Data set of crystals that contain carbon: minimum optical phonon frequency and density

Each row of the table is one of 12 crystals that contain carbon, and the columns give its minimum optical phonon frequency and density. The numbers were calculated in VASP 6.6.1 with PBEsol.

```
crystal   structure  min. optical phonon at Γ (cm⁻¹)  density (g/cm³)
AlC2N          Pmm2                             -716            3.310
ZrSi4C5         R3m                               34            3.841
MoSiC2         P3m1                               85            5.380
Hf2TaC2N       P3m1                               96           13.801
TaNbC2         Pmm2                              109           10.905
Si7SnC8          Pm                              120            3.889
TaC        P6_3/mmc                              177           12.429
Si9C            I-4                              179            2.502
Ti3CN2        P-3m1                              182            5.347
Si7GeC8       F-43m                              201            3.598
ZrTiC           R3m                              228            5.670
Ti4CN3        Pm-3m                              278            5.400
```

Knowing the density of a crystal in this table tells you little about its minimum optical phonon frequency. In the phonon table, a negative frequency stands for an imaginary one. If you see such a value, the structure is not stable in the form given here.